In this round I calculated change in volume per atom and substitution energy for 18 point defects in crystals that contain sulfur using SevenNet with SevenNet-l3i5+D3(BJ), and I list the values here.

| crystal | crystal structure | defect | change in volume (%) | substitution energy (eV) |
|---|---|---|---|---|
| CuInS2 | I-42d | Zn-doped, cell of 32 atoms | 0.898 | -0.45 |
| GaCo3SnS2 | R-3m | Al-doped, cell of 28 atoms | -0.367 | -0.44 |
| Mo2TeS3 | P3m1 | Se-doped, cell of 24 atoms | -0.859 | -0.99 |
| WMo3Se4S4 | R3m | Sb-doped, cell of 24 atoms | 1.195 | 1.35 |
| Hf2Se3S | P-3m1 | P-doped, cell of 36 atoms | -0.259 | 2.17 |
| GaAgSeS | P-4 | Zn-doped, cell of 32 atoms | -0.230 | 0.51 |
| SbSI | Pnma | Ge-doped, cell of 24 atoms | -1.353 | 0.33 |
| ZnCdSeS | R3m | Al-doped, cell of 32 atoms | 0.584 | -0.41 |
| SnSeS | P3m1 | P-doped, cell of 27 atoms | -0.735 | 1.53 |
| GaIn3Se3S | P3m1 | P-doped, cell of 32 atoms | 0.617 | 1.78 |
| Sb4AsPS4 | Cm | Se-doped, cell of 30 atoms | 0.707 | 0.22 |
| PtSeS | P3m1 | Al-doped, cell of 24 atoms | 0.128 | -1.17 |
| ZnGa2S4 | P-42m | P-doped, cell of 28 atoms | -0.285 | 1.86 |
| Cd3SeS2 | P3m1 | Mn-doped, cell of 36 atoms | -0.858 | 0.17 |
| Mo2Se3S | P3m1 | W-doped, cell of 24 atoms | -0.031 | 0.36 |
| Pd3P2S8 | P-3m1 | Sn-doped, cell of 26 atoms | 2.831 | 0.78 |
| Al4TeSe2S | P3m1 | As-doped, cell of 32 atoms | -0.007 | 1.53 |
| GeS2 | P4_2/nmc | V-doped, cell of 24 atoms | 1.208 | -0.61 |

The substitution energy ranges from -1.17 eV for Al-doped PtSeS to 2.17 eV for P-doped Hf2Se3S. Knowing the substitution energy of a crystal here tells me little about its change in volume per atom.

For the defects, which are neutral, I give energies for atoms exchanged with the pure elements.